For 8 crystals that contain hydrogen, we calculated the minimum direct gap and effective electron mass with PBEsol, running GPAW 26.7.0. Here is what came out. The mean atomic mass is not a calculated result. It follows directly from the formula.

| crystal | minimum direct gap (eV) | electron mass (mₑ) | mean atomic mass (u) |
|---|---|---|---|
| RbHSO4 (P2_1/c) | 5.65 | 0.5 | 26.1 |
| Rb3SiH7 (P4/mbm) | 2.82 | 0.7 | 26.5 |
| Ca2MgSb2H4O10 (P-1) | 2.81 | 0.5 | 26.9 |
| Ca2MgBi2H4O10 (P-1) | 1.55 | 0.5 | 36.1 |
| NaAgH2O2 (Pma2) | 1.37 | 0.7 | 27.5 |
| Ca3ReH7 (P6_3/mmc) | 1.33 | 0.9 | 28.5 |
| Li2TiZnH8 (P-1) | 1.18 | 1.4 | 11.3 |
| Rb4TiPtH12 (P-3m1) | 0.92 | 3.7 | 33.2 |

If we take only the 4 crystals that contain oxygen, their mean effective electron mass is 0.6 mₑ, while the rest of the table averages 1.7 mₑ. As a rough rule here, the larger the effective electron mass, the smaller the minimum direct gap. A case that breaks the pattern is Rb3SiH7 next to Ca2MgBi2H4O10. Its effective electron mass is larger, 0.7 mₑ compared with 0.5 mₑ, and still its minimum direct gap is larger, 2.82 eV compared with 1.55 eV.